In the table, 12 crystals of space group Pmn2_1 that contain boron are given with their lattice parameter a and bulk modulus, which were obtained from MACE-MPA-0 calculations in MACE.

| crystal | a (Å) | bulk modulus (GPa) |
|---|---|---|
| SrMgB8 | 4.4144 | 147.9 |
| CoPtB2 | 2.9889 | 196.6 |
| MnFeB2 | 2.9214 | 208.4 |
| Co2W2BAs | 3.4468 | 306.6 |
| FeCoB2 | 3.0011 | 260.8 |
| InBAsP | 3.7334 | 64.5 |
| Fe3CoB4 | 2.9656 | 257.3 |
| MnCoB2 | 2.9775 | 228.9 |
| CoNiB2 | 3.0162 | 264.0 |
| Mn2SiB | 2.9222 | 176.8 |
| ScNbB2 | 3.1610 | 189.8 |
| Co2W2BP | 3.4341 | 330.9 |

No clear relation between bulk modulus and lattice parameter a is seen in this table. Averaged over the 3 crystals that contain manganese, the lattice parameter a is 2.9404 Å. For the remaining crystals, the average is 3.3513 Å.